Point defects in crystals that contain tungsten compared by maximum shift of a host atom, defect formation energy and outward shift of the neighbours

We start from 7 point defects in crystals that contain tungsten. For each of them the table gives the maximum shift of a host atom, defect formation energy and outward shift of the neighbours, calculated at the PET-MAD-S 1.6 level with UPET.

| crystal | crystal structure | defect | max. shift of a host atom (Å) | defect formation energy (eV) | mean outward shift of neighbours (Å) |
|---|---|---|---|---|---|
| IrWO5 | Amm2 | Ir-on-W antisite, cell of 28 atoms | 0.49 | 5.72 | 0.0 |
| WP2 | Cmc2_1 | P vacancy (5-fold site), cell of 35 atoms | 0.17 | 2.33 | 0.2 |
| RbW2O6 | Fm-3m | Rb vacancy, cell of 35 atoms | 0.04 | 2.01 | 0.0 |
| TaWN2 | Imm2 | Ta vacancy, cell of 31 atoms | 0.12 | −0.06 | 0.1 |
| WSiC2 | P3m1 | Si-on-C antisite (next to 3 Si and 1 W), cell of 32 atoms | 0.81 | 2.58 | 0.3 |
| WO3 | P-42_1m | W vacancy, cell of 31 atoms | 2.21 | 13.47 | −0.3 |
| WMoN2 | Pmm2 | Mo-on-W antisite, cell of 32 atoms | 0.03 | −0.50 | 0.0 |

In most cases, the crystal with the higher defect formation energy also has the larger maximum shift of a host atom. The tendency does not hold for the Ir-on-W antisite in IrWO5 and the Si-on-C antisite in WSiC2. The defect formation energy of the Ir-on-W antisite in IrWO5 is higher, 5.72 eV against 2.58 eV, but its maximum shift of a host atom, 0.49 Å, is smaller than that of the Si-on-C antisite in WSiC2, 0.81 Å. Split the table into the 3 crystals that contain oxygen and the rest. The mean defect formation energy is 7.07 eV in the first group and 1.09 eV in the second. All defects here are neutral. Their energies refer to atoms exchanged with the pure elements.